## Calculated work function, surface energy and mean nearest-neighbour distance of films that contain copper

The following table gathers calculated values of the work function, surface energy and mean nearest-neighbour distance for 13 films that contain copper. All of them come from PBE calculations carried out in the unnamed code.

| crystal | crystal structure | film | work function (eV) | surface energy (J/m²) | mean nearest-neighbour distance (Å) |
|---|---|---|---|---|---|
| Ni2Cu5(11-20) | R-3m | 5.1 Å | 4.43 | 1.817 | 2.4430 |
| FeCu4(10-11) | R-3m | 4.4 Å | 4.44 | 1.657 | 2.4493 |
| Hf2CuPt(110) | P4/mmm | 7.0 Å | 4.00 | 1.639 | 2.7856 |
| Al2CuIr(110) | Cmme | 6.5 Å | 4.75 | 1.598 | 2.5333 |
| Al4CuIr(11-20) | R-3m | 4.1 Å | 4.46 | 1.381 | 2.4602 |
| LaCu2Si2(100) | I4/mmm | 4.2 Å | 3.71 | 1.374 | 2.4983 |
| CuAu(110) | P4/mmm | 6.2 Å | 4.88 | 1.114 | 2.6896 |
| Al4Cu3(100) | C2/m | 4.4 Å | 4.31 | 1.025 | 2.5837 |
| CuO(101) | P4_2/mmc | 10.2 Å | 5.41 | 0.594 | 1.8962 |
| BaCu(10-10) | P6_3/mmc | 3.9 Å | 2.65 | 0.580 | 2.7394 |
| CuAuSn8(100) | C222 | 13.3 Å | 4.18 | 0.513 | 2.7435 |
| Cu3SbSe4(100) | I-42m | 11.5 Å | 4.95 | 0.473 | 2.4045 |
| CuSn4(110) | Ccce | 11.3 Å | 4.13 | 0.416 | 2.7024 |

In this set, no crystal exceeds CuO(101) in work function (5.41 eV), and none falls below BaCu(10-10) (2.65 eV). Crystals with a larger work function mostly show a smaller mean nearest-neighbour distance, even if a few do not follow this pattern. A counterexample is provided by CuAu(110) and Ni2Cu5(11-20). With a work function of 4.88 eV, CuAu(110) lies above Ni2Cu5(11-20) at 4.43 eV, but its mean nearest-neighbour distance, at 2.6896 Å, is larger than the 2.4430 Å found for Ni2Cu5(11-20).